Computed maximum zone-centre phonon frequency without LO shift and formation energy for a set of crystals that contain tantalum

In this example, 18 crystals that contain tantalum are compared. Their maximum zone-centre phonon frequency without LO shift and formation energy were calculated with PET-OMat-S, using UPET.

```
crystal      structure  max. phonon at Γ, no LO shift (cm⁻¹)  formation energy (eV/atom)
TaNb5N6           Pmm2                                   648                     -1.1582
ZrTaNb4N6         C2/m                                   587                     -1.1045
Ta3VP4            Pmm2                                   415                     -0.8641
HfTaC2          P4/mmm                                   625                     -0.8517
Zr5TaC4           P3m1                                   587                     -0.6870
TaCu3S4          P-43m                                   412                     -0.6314
TaMo7N8           P3m1                                   601                     -0.5623
TaVB2             R-3m                                   675                     -0.5136
Ta2AlIr           Pmmm                                   318                     -0.4531
Ti3TaSi4          Pmm2                                   403                     -0.4430
TaVS5             I4mm                                   475                     -0.3987
TaNbP2             P-6                                   400                     -0.3857
TaNb3Sb2As2         Cm                                   270                     -0.3526
TiTaGe2           Cmmm                                   277                     -0.2708
Ta2SiGe         Pmc2_1                                   372                     -0.2218
Ta2CoMo        Heusler                                   229                     -0.1290
TaNb2Ru9          Cmmm                                   196                     -0.1277
TaAl2W3Mo2          C2                                   345                     -0.1087
```

- In general, the maximum zone-centre phonon frequency without LO shift tends to be lower where the formation energy is higher. This is a tendency, not a strict rule.
- An exception to this tendency is formed by TaVB2 and Ta3VP4. The formation energy of TaVB2 is higher (-0.5136 eV/atom against -0.8641 eV/atom), yet its maximum zone-centre phonon frequency without LO shift (675 cm⁻¹) is higher than that of Ta3VP4 (415 cm⁻¹).
- If only the 3 crystals that contain nitrogen are considered, a mean formation energy of -0.9417 eV/atom is obtained, compared with -0.4293 eV/atom for the remaining crystals.